The following table gathers calculated minimum direct gap and mean nearest-neighbour distance for 11 crystals that contain silicon. The calculations were performed in the unnamed code at the r2SCAN level.

| crystal | structure | minimum direct gap (eV) | mean nearest-neighbour distance (Å) |
|---|---|---|---|
| SiGe15 | P3m1 | 0.1 | 2.442 |
| CdCu2SiTe3Se | Cm | 0.7 | 2.484 |
| Si2Ge | P-3m1 | 1.3 | 2.379 |
| ZrSi2N4 | Pm | 2.7 | 1.788 |
| SnSiO4 | P-42_1m | 2.9 | 1.829 |
| HfSiGe2O8 | Cmm2 | 3.1 | 1.848 |
| HfSiSn2O8 | P2 | 3.3 | 1.896 |
| Ga4SiSnO10 | Amm2 | 3.4 | 1.864 |
| TiSiO4 | F-43m | 4.8 | 1.648 |
| HfSiO4 | P6_3mc | 5.4 | 1.671 |
| Si3CO8 | C2 | 6.7 | 1.516 |

On the whole, crystals with a larger mean nearest-neighbour distance have a smaller minimum direct gap, though the tendency is not without exceptions. The tendency does not hold for HfSiSn2O8 and ZrSi2N4. Although the mean nearest-neighbour distance of HfSiSn2O8 is larger (1.896 Å as against 1.788 Å), its minimum direct gap of 3.3 eV is larger than the 2.7 eV of ZrSi2N4. The mean nearest-neighbour distance is largest for CdCu2SiTe3Se, with 2.484 Å, and smallest for Si3CO8, with 1.516 Å.